### Crystals that contain bismuth: density, effective electron mass and volume per atom

The table below lists the density, effective electron mass and volume per atom of 15 crystals that contain bismuth, calculated with r2SCAN in VASP. You can get the mean atomic mass from the formula alone, without any calculation of the crystal.

```
crystal,structure,density (g/cm³),mean atomic mass (u),electron mass (mₑ),volume per atom (Å³)
Bi5Sb3Te12,Pm,6.7,147.1,0.278,36.470
AgBiI4,Imma,5.7,137.4,0.398,40.273
Ba4BiPSe,I4mm,4.7,124.0,0.158,44.047
NaBiTe2,Fdd2,6.0,121.8,0.211,33.574
Cs2AgBiI2Br4,I4/mmm,4.9,115.6,0.269,39.236
ScAg3Bi2Se6,P-3m1,7.3,105.0,0.163,23.887
Cs2CuBiBr6,Fm-3m,5.0,101.8,0.291,33.716
AlAu2BiO4,P-3m1,10.3,86.7,0.340,13.975
CuSiBiS,R3m,6.0,83.2,0.201,23.154
NaPb2BiO6,P4mm,7.7,74.2,0.292,15.966
ScBiO3,P-3m1,7.6,60.4,0.560,13.268
KZr2BiO6,P4/mmm,6.2,52.7,0.470,14.079
LiTiSnBiO6,R3,6.6,47.8,0.902,11.983
KTi2BiO6,Fm-3m,6.2,44.0,0.306,11.834
Al2GaBiO6,R3,7.0,42.9,0.602,10.180
```

In most cases a crystal with a higher mean atomic mass than another also has a larger volume per atom. Ba4BiPSe and Bi5Sb3Te12 break the rule: Bi5Sb3Te12 has a higher mean atomic mass (147.1 u against 124.0 u) and still a smaller volume per atom (36.470 Å³ against 44.047 Å³). Take the 7 crystals that contain oxygen. Their mean volume per atom is 13.041 Å³, against 34.295 Å³ for the others.